All the values in the table below come from calculations, not measurements: r2SCAN in the unnamed plane-wave code was used to work out the elastic constant C11, transverse speed of sound and elastic constant C12 of 12 crystals that contain magnesium.

| crystal | structure | C11 (GPa) | transverse speed of sound (km/s) | C12 (GPa) |
|---|---|---|---|---|
| MgTe | zinc blende | 48.38 | 1.913 | 32.02 |
| Mg3Bi2 | P-3m1 | 70.76 | 1.703 | 34.99 |
| Ca3MgO4 | P4/mmm | 235.18 | 5.067 | 65.19 |
| MgZn2O3 | P6_3mc | 208.72 | 3.074 | 120.15 |
| Mg3As2 | P-3m1 | 109.07 | 2.746 | 50.09 |
| ThMg2 | cubic Laves | 86.34 | 1.839 | 34.09 |
| Mg2TeSe | R3m | 67.44 | 2.091 | 31.25 |
| MgGaInS4 | R3m | 97.64 | 2.224 | 65.57 |
| MgZr2As3Cl | P4/mmm | 150.27 | 3.125 | 80.27 |
| CsMgBi | P4/nmm | 42.90 | 1.427 | 5.77 |
| MgHgTe2 | R3m | 62.05 | 1.533 | 30.51 |
| Mg2Cd3Se5 | I-4m2 | 77.72 | 1.858 | 30.56 |

The elastic constant C12 and the elastic constant C11 tend to rise together in this table, although not without exception. Compared with Mg2Cd3Se5, MgTe has the higher elastic constant C12 (32.02 GPa against 30.56 GPa), yet its elastic constant C11 of 48.38 GPa is lower than the 77.72 GPa of Mg2Cd3Se5. Of the crystals in the table, Ca3MgO4 has the highest elastic constant C11, at 235.18 GPa, and CsMgBi has the lowest, at 42.90 GPa.